Calculated volume per atom and formation energy for crystals of three elements

Volume per atom and formation energy of 11 crystals of three elements, from PBE calculations in VASP 6.6.1.

| crystal | structure | volume per atom (Å³) | formation energy (eV/atom) |
|---|---|---|---|
| Tb2CoGe2 | C2/m | 20.07 | -0.74 |
| In4As3P | Cm | 28.81 | -0.23 |
| NbBrN | Cmmm | 17.51 | -0.59 |
| Mn4Be8Pd | I4/mmm | 10.15 | 0.09 |
| Pb4TeSe3 | Pm-3m | 31.54 | -0.50 |
| Na2WSe4 | P-62m | 23.94 | -0.53 |
| MgCd4O5 | R-3m | 12.87 | -1.32 |
| Co4SiGe7 | C2 | 14.36 | -0.18 |
| LaB5C | P4mm | 9.79 | -0.34 |
| Al3Ru4Ge | Im-3m | 13.55 | -0.57 |
| AlInBi2 | P3m1 | 36.57 | 0.06 |

Volume per atom shows no clear dependence on formation energy among these crystals. AlInBi2 has the largest volume per atom (36.57 Å³), and LaB5C has the smallest volume per atom (9.79 Å³).